A table of 6 crystals that contain germanium is given below, with the density, Fermi velocity and density of states near the Fermi level of each. These quantities were computed with PBEsol, and Quantum ESPRESSO 7.5 was used for the calculations.

| crystal | density (g/cm³) | mean Fermi velocity (×10⁵ m/s) | DOS within 0.2 eV of the Fermi level (states/eV per atom) |
|---|---|---|---|
| Co2PtGe (Heusler) | 12.8 | 2.492 | 1.2 |
| V2GeSn (Pmmm) | 7.7 | 3.541 | 0.8 |
| LaGe2 (P6/mmm) | 6.8 | 5.474 | 0.7 |
| CoGe2 (I4/mmm) | 8.2 | 4.972 | 0.6 |
| CoSiGe (half-Heusler) | 6.6 | 6.613 | 0.4 |
| Cu2Ge (antifluorite) | 7.6 | 10.519 | 0.4 |

The lowest density in this set, 6.6 g/cm³, belongs to CoSiGe, and the highest density, 12.8 g/cm³, belongs to Co2PtGe. A higher density mostly goes with a lower Fermi velocity in this table, but not in every case.

An exception to this tendency is formed by CoGe2 and V2GeSn. The density of CoGe2 is higher (8.2 g/cm³ against 7.7 g/cm³), yet its Fermi velocity (4.972 ×10⁵ m/s) is higher than that of V2GeSn (3.541 ×10⁵ m/s). The density of V2GeSn (7.7 g/cm³) is close to that of Cu2Ge (7.6 g/cm³). Their Fermi velocity, however, differs clearly, with 3.541 ×10⁵ m/s for V2GeSn against 10.519 ×10⁵ m/s for Cu2Ge.